A table of formation energy, longitudinal speed of sound and transverse speed of sound for crystals that contain magnesium

The table below lists the formation energy, longitudinal speed of sound and transverse speed of sound of 11 crystals that contain magnesium, all calculated with PET-OMat-S in UPET.

| crystal | formation energy (eV/atom) | longitudinal speed of sound (km/s) | transverse speed of sound (km/s) |
|---|---|---|---|
| MgZnSe2 (I-42d) | −0.9731 | 4.38 | 2.28 |
| MgZnCd2Te4 (Ama2) | −0.5593 | 3.31 | 1.70 |
| Mg2Hg2GePb3As8 (C2) | −0.0192 | 3.32 | 1.72 |
| Y2MgNiAg (Cmmm) | −0.3711 | 4.04 | 1.97 |
| Mg2GeSnN4 (Pc) | −0.5000 | 6.95 | 3.95 |
| Mg3Te2Se (Immm) | −0.9339 | 4.54 | 2.71 |
| MgBe3HgS5 (R3m) | −0.8237 | 5.56 | 3.08 |
| Sr2MgCd3Bi2Sb2 (Cm) | −0.4817 | 2.95 | 1.56 |
| Mg2HgTe2Se (I-4m2) | −0.7372 | 3.35 | 1.68 |
| Sr3Mg3N4 (P2/m) | −0.5884 | 5.68 | 3.15 |
| Mg3Zn2CdS6 (P3m1) | −1.0739 | 5.30 | 2.66 |

Mg2GeSnN4 has the highest transverse speed of sound in the table, 3.95 km/s, and Sr2MgCd3Bi2Sb2 the lowest transverse speed of sound, 1.56 km/s. On the whole, a higher longitudinal speed of sound goes with a higher transverse speed of sound in this table. Compared with MgZnCd2Te4, Mg2HgTe2Se has the higher longitudinal speed of sound (3.35 km/s against 3.31 km/s). Even so, its transverse speed of sound is lower: 1.68 km/s against 1.70 km/s.

These calculations leave open whether each crystal can be made. Several may exist only on paper.